### Ionisation energy and minimum direct gap for a set of films with (100) faces

PBE+D3 calculations in VASP give the ionisation energy and minimum direct gap of the 10 films with (100) faces listed here. These calculations use structures previously relaxed with PBE.

```
crystal,crystal structure,film,ionisation energy (eV),minimum direct gap (eV)
AlGaInAs3(100),Imm2,8.3 Å,5.0,1.041
Si2PbC3(100),Imm2,6.5 Å,5.0,0.597
Al2InAs2P(100),Imm2,8.2 Å,5.3,1.572
GaCuS2(100),Pmn2_1,5.7 Å,5.3,1.004
Al2AsP(100),P-4m2,17.9 Å,5.4,1.379
AlGa2P3(100),Imm2,11.7 Å,5.5,1.543
Na4AgCl5(100),Immm,8.0 Å,5.6,2.685
SrI2(100),Pnma,12.6 Å,6.3,3.875
Mg2SnO4(100),Pbam,7.8 Å,6.5,1.827
SiO2(100),P4_12_12,5.1 Å,8.5,5.607
```

The minimum direct gap mostly rises with the ionisation energy: a higher ionisation energy tends to mean a larger minimum direct gap. One exception is Al2AsP(100). Its ionisation energy is higher than that of Al2InAs2P(100), 5.4 eV against 5.3 eV, but its minimum direct gap is smaller, 1.379 eV against 1.572 eV.